Mean nearest-neighbour distance and surface energy, computed for films with (001) faces that contain aluminium

Values of mean nearest-neighbour distance and surface energy for 8 films with (001) faces that contain aluminium are given below. They were computed with SevenNet using SevenNet-0.

| crystal | crystal structure | film | mean nearest-neighbour distance (Å) | surface energy (J/m²) |
|---|---|---|---|---|
| Zn2Al3(001) | C2/m | 17.9 Å | 2.772 | 0.511 |
| Al2GaAs3(001) | Immm | 5.6 Å | 2.582 | 0.581 |
| TaAlO4(001) | C2/m | 12.3 Å | 1.879 | 0.681 |
| Al(001) | fcc | 12.1 Å | 2.845 | 0.723 |
| AlPt(001) | P2_13 | 4.9 Å | 2.535 | 1.165 |
| Al2Si2O7(001) | C2/c | 8.8 Å | 1.647 | 1.303 |
| ScAlO3(001) | C2/m | 11.5 Å | 1.826 | 1.478 |
| LiAlO2(001) | P4_12_12 | 4.7 Å | 1.742 | 1.543 |

A higher surface energy mostly goes with a smaller mean nearest-neighbour distance. One exception: surface energy is 0.723 J/m² for Al(001) and 0.581 J/m² for Al2GaAs3(001), while mean nearest-neighbour distance is 2.845 Å for Al(001) and 2.582 Å for Al2GaAs3(001), so the mean nearest-neighbour distance of Al(001) is larger despite its higher surface energy. For the 4 entries that contain oxygen, the mean surface energy is 1.251 J/m². It is 0.745 J/m² for all other entries.